Here are calculated values for 17 crystals that contain sulfur, covering effective electron mass and band gap, obtained with LDA using CP2K. The mean atomic mass does not depend on the calculations at all, as it is fixed by the formula.

| crystal | mean atomic mass (u) | electron mass (mₑ) | band gap (eV) |
|---|---|---|---|
| CaSO4 (Cmcm) | 23 | 0.528 | 6.049 |
| Ge3SO6 (Cmcm) | 35 | 0.589 | 2.590 |
| Ca5S4O (I4/mmm) | 34 | 0.407 | 1.923 |
| Zn2CdS3 (I-4m2) | 57 | 0.141 | 1.475 |
| Zn5Se2S3 (Cm) | 58 | 0.136 | 1.457 |
| Zn3Se2S (Imm2) | 64 | 0.111 | 1.415 |
| Mg2ZnCd3Se2S4 (P3m1) | 61 | 0.132 | 1.347 |
| GaAg2BSe2S2 (C2) | 65 | 0.142 | 1.097 |
| Zn4TeSeS2 (Cm) | 67 | 0.124 | 0.849 |
| Sc2CdS4 (spinel) | 47 | 0.215 | 0.662 |
| ZnCd2HgS4 (Pm) | 77 | 0.082 | 0.588 |
| As2Te2S (R-3m) | 87 | 0.086 | 0.572 |
| ZnCdHgS3 (Imm2) | 79 | 0.071 | 0.507 |
| CuBiSCl2 (Cmcm) | 75 | 0.382 | 0.489 |
| Mo2Se3S (P3m1) | 77 | 0.640 | 0.437 |
| Zn3Hg2SeS4 (Imm2) | 80 | 0.065 | 0.417 |
| Cd4Te2SeS (P-42m) | 102 | 0.043 | 0.351 |

Of all the entries, CaSO4 shows the largest band gap (6.049 eV) and Cd4Te2SeS the smallest (0.351 eV). As a rough rule in this table, the mean atomic mass is lower for crystals whose band gap is larger, although not every pair follows it. The trend breaks for Zn3Se2S relative to Sc2CdS4, where a larger band gap (1.415 eV rather than 0.662 eV) comes with a mean atomic mass that is higher, namely 64 u rather than 47 u. As2Te2S versus Mo2Se3S breaks the pattern too. Although As2Te2S is the one with the larger band gap (0.572 eV, where Mo2Se3S has 0.437 eV), its mean atomic mass is higher, with 87 u for As2Te2S compared with 77 u for Mo2Se3S. Taking only the 3 crystals that contain oxygen, the average band gap is 3.521 eV, compared with 0.833 eV for those that do not.